We ran PBE calculations in VASP for 6 crystals of space group P4/mmm that contain antimony, and the table gives their maximum atomic spin moment, mean nearest-neighbour distance and density. The mean atomic mass needs no calculation, since the formula already fixes it.

| crystal | max. spin moment of an atom (μB) | mean nearest-neighbour distance (Å) | mean atomic mass (u) | density (g/cm³) |
|---|---|---|---|---|
| Ca2FeSbO6 | 3.25 | 2.083 | 35.4 | 4.768 |
| Sr2VSbO6 | 1.72 | 2.156 | 44.4 | 5.697 |
| TiMn2Co4Sb | 3.46 | 2.552 | 64.4 | 8.201 |
| Gd2YSbC | 6.81 | 2.655 | 107.4 | 7.525 |
| GdY2SbC | 6.79 | 2.646 | 93.8 | 6.643 |
| Rb4FeSbCl12 | 3.88 | 2.635 | 52.5 | 2.803 |

No crystal here exceeds the mean nearest-neighbour distance of Gd2YSbC, which is 2.655 Å, and none falls below that of Ca2FeSbO6, which is 2.083 Å. Crystals with a larger maximum atomic spin moment mostly have a larger mean nearest-neighbour distance as well. Compare Ca2FeSbO6 with Sr2VSbO6. With 3.25 μB, Ca2FeSbO6 has a larger maximum atomic spin moment than Sr2VSbO6 (1.72 μB), and still its mean nearest-neighbour distance of 2.083 Å is smaller than that of Sr2VSbO6, which is 2.156 Å.